Listed are 13 crystals that contain phosphorus with their effective electron mass and mean nearest-neighbour distance, each calculated with optB88-vdW in SIESTA.

| crystal | structure | electron mass (mₑ) | mean nearest-neighbour distance (Å) |
|---|---|---|---|
| La2CdP2Te | P-6m2 | 0.606 | 2.743 |
| La2MgP2Te | P-6m2 | 0.782 | 2.726 |
| CdPbPF | P4/nmm | 0.248 | 2.661 |
| La2ZnP2Te | P-6m2 | 0.578 | 2.648 |
| AlGaInP3 | P3m1 | 0.107 | 2.433 |
| Al2GaInP4 | Pm | 0.243 | 2.415 |
| AlGa2P3 | P6_3mc | 0.325 | 2.399 |
| GaAlP2 | P-4m2 | 0.193 | 2.394 |
| BP | zinc blende | 0.317 | 1.991 |
| Al4PN3 | Cm | 0.253 | 1.982 |
| Sn2Pb4P2O13 | Imm2 | 0.265 | 1.955 |
| ScZn2PN4 | I-4 | 0.514 | 1.832 |
| Zn2GaPN4 | I-4 | 0.281 | 1.812 |

The effective electron mass ranges from 0.107 mₑ for AlGaInP3 to 0.782 mₑ for La2MgP2Te. No clear relation between effective electron mass and mean nearest-neighbour distance emerges from the table. The mean effective electron mass is 0.655 mₑ for the 3 crystals that contain lanthanum and 0.275 mₑ for all others.